**Calculated elastic constant C44, elastic constant C12, density and minimum optical phonon frequency of crystals that contain mercury**

Here 10 crystals that contain mercury are set out with their elastic constant C44, elastic constant C12, density and minimum optical phonon frequency. None of these figures is measured: each was computed with MACE-MPA-0 in MACE 0.3.16.

\begin{tabular}{lrrrrr}
\hline
crystal & structure & C44 (GPa) & C12 (GPa) & density (g/cm³) & min. optical phonon at Γ (cm⁻¹) \\
\hline
Cd5HgTe6 & P3m1 & 10.05 & 28.93 & 5.735 & 16 \\
Mn5HgTe6 & P3m1 & 10.95 & 32.71 & 5.051 & 18 \\
Mg2HgSeS2 & P3m1 & 11.59 & 38.58 & 4.215 & 31 \\
Mg2CdHg3O6 & R3 & 12.31 & 66.40 & 7.465 & 35 \\
ZnHgC2O6 & R-3 & 14.66 & 103.92 & 5.701 & 90 \\
Y4GaAgHg2 & R-3m & 21.00 & 46.45 & 7.831 & 44 \\
Zn4HgSeS4 & R3m & 22.80 & 46.25 & 5.008 & 30 \\
Be2HgS3 & P6\_3mc & 29.91 & 42.57 & 4.855 & 27 \\
Fe2HgS4 & spinel & 39.49 & 85.64 & 5.894 & 58 \\
Ni3HgC & Pm-3m & 58.68 & 131.14 & 11.196 & 108 \\
\hline
\end{tabular}

Looking down the minimum optical phonon frequency column, the values run from 16 cm⁻¹ for Cd5HgTe6 up to 108 cm⁻¹ for Ni3HgC. The elastic constant C12 and the minimum optical phonon frequency broadly rise together: the crystals with a higher elastic constant C12 are, for the most part, those with a higher minimum optical phonon frequency. Compare Mg2CdHg3O6 with Y4GaAgHg2. The elastic constant C12 of Mg2CdHg3O6 is higher (66.40 GPa against 46.45 GPa), while its minimum optical phonon frequency is lower (35 cm⁻¹ against 44 cm⁻¹).